The entries in the table are the density, mean nearest-neighbour distance and effective electron mass of 7 crystals of space group Fmmm, computed with PBEsol in VASP 6.6.1.

```json
[
  {"crystal": "Rb2Pt3Se4", "density (g/cm³)": 7.325, "mean nearest-neighbour distance (Å)": 2.722, "electron mass (mₑ)": 0.641},
  {"crystal": "Cs2AgAuBr2Cl4", "density (g/cm³)": 4.829, "mean nearest-neighbour distance (Å)": 2.643, "electron mass (mₑ)": 0.225},
  {"crystal": "Ba2ZrHf2TiPb2O12", "density (g/cm³)": 8.317, "mean nearest-neighbour distance (Å)": 2.194, "electron mass (mₑ)": 0.779},
  {"crystal": "Sc2AlInN4", "density (g/cm³)": 5.467, "mean nearest-neighbour distance (Å)": 2.176, "electron mass (mₑ)": 0.461},
  {"crystal": "HfGeO4", "density (g/cm³)": 3.377, "mean nearest-neighbour distance (Å)": 1.797, "electron mass (mₑ)": 0.722},
  {"crystal": "ZrSiO4", "density (g/cm³)": 2.126, "mean nearest-neighbour distance (Å)": 1.728, "electron mass (mₑ)": 0.979},
  {"crystal": "Ca5Mg3C16", "density (g/cm³)": 2.105, "mean nearest-neighbour distance (Å)": 1.622, "electron mass (mₑ)": 0.475}
]
```

On the whole, the mean nearest-neighbour distance is larger where the density is higher. An exception is found in Ba2ZrHf2TiPb2O12 and Rb2Pt3Se4, where the crystal with the higher density, Ba2ZrHf2TiPb2O12 (8.317 g/cm³ against 7.325 g/cm³), has the smaller mean nearest-neighbour distance, 2.194 Å against 2.722 Å.